## Calculated values of Grüneisen parameter, Young's modulus and lattice parameter a for crystals of space group Pm-3m that contain nitrogen

This table holds calculated values, not measured ones: the Grüneisen parameter, Young's modulus and lattice parameter a of 18 crystals of space group Pm-3m that contain nitrogen, obtained with PET-OMAD-S in UPET 0.3.1.

| crystal | Grüneisen parameter at 300 K | Young's modulus (GPa) | a (Å) |
|---|---|---|---|
| Ti3AlN4 | 0.74 | 444.83 | 4.185 |
| Sc3InN | 1.38 | 193.67 | 4.415 |
| La3InN | 1.06 | 80.44 | 5.096 |
| Sc3InN4 | 1.87 | 333.65 | 4.518 |
| Zr3InN4 | 1.70 | 294.99 | 4.589 |
| TiGa3N4 | 2.67 | 371.50 | 4.238 |
| ScTi3N4 | 2.15 | 434.49 | 4.258 |
| Zr3HfN4 | 1.75 | 356.34 | 4.536 |
| LuTi3N4 | 1.29 | 393.40 | 4.329 |
| Hf4CN3 | 1.73 | 419.02 | 4.523 |
| ZrIn3N4 | 2.93 | 233.29 | 4.654 |
| ZrTi3N4 | 1.77 | 370.70 | 4.312 |
| ScAl3N4 | 1.69 | 466.62 | 4.187 |
| ScZr3N4 | 1.65 | 382.17 | 4.527 |
| Ti4CN3 | 1.69 | 448.89 | 4.223 |
| ScHf3N4 | 1.51 | 409.53 | 4.484 |
| Ca3SbN | 1.35 | 124.04 | 4.802 |
| TiAl3N4 | 2.64 | 520.95 | 4.099 |

The Young's modulus ranges from 80.44 GPa for La3InN to 520.95 GPa for TiAl3N4. A larger lattice parameter a usually goes with a lower Young's modulus here. Compare Hf4CN3 with ZrTi3N4. Although Hf4CN3 has the larger lattice parameter a, 4.523 Å against 4.312 Å, its Young's modulus of 419.02 GPa is higher than that of ZrTi3N4, 370.70 GPa.